The table below lists 13 crystals of space group P4/mmm. For each crystal it gives the density of states at the Fermi level and formation energy. All values were calculated with LDA in Quantum ESPRESSO.

| crystal | DOS at the Fermi level (states/eV per atom) | formation energy (eV/atom) |
|---|---|---|
| La2MnAlO6 | 0.31 | -3.3162 |
| BaSrTa2O6 | 0.23 | -3.2829 |
| BaSrNb2O6 | 0.24 | -3.2565 |
| La2AlRuO6 | 0.37 | -3.0476 |
| Y6InPbC2 | 0.33 | -0.6476 |
| Y6GaPbC2 | 0.32 | -0.6103 |
| Y6SiPbC2 | 0.42 | -0.6059 |
| Y6AlPbC2 | 0.31 | -0.5773 |
| Al2CuRu | 0.31 | -0.5167 |
| CsCu4Se3 | 0.37 | -0.3714 |
| CsIn4Se3 | 0.40 | -0.3013 |
| CsAg4Se3 | 0.38 | -0.2976 |
| CsAu4Se3 | 0.38 | -0.0825 |

Let us start with the density of states at the Fermi level. Y6SiPbC2 has the highest density of states at the Fermi level in the table, at 0.42 states/eV per atom. BaSrTa2O6 has the lowest, at 0.23 states/eV per atom. The formation energy and the density of states at the Fermi level tend to move together. Where the formation energy is higher, the density of states at the Fermi level is usually higher too. A few crystals may not follow this. Take Al2CuRu and La2AlRuO6 as a counterexample. Their formation energy values are -0.5167 eV/atom and -3.0476 eV/atom. Their density of states at the Fermi level values are 0.31 states/eV per atom and 0.37 states/eV per atom. So Al2CuRu has the higher formation energy, but its density of states at the Fermi level is lower.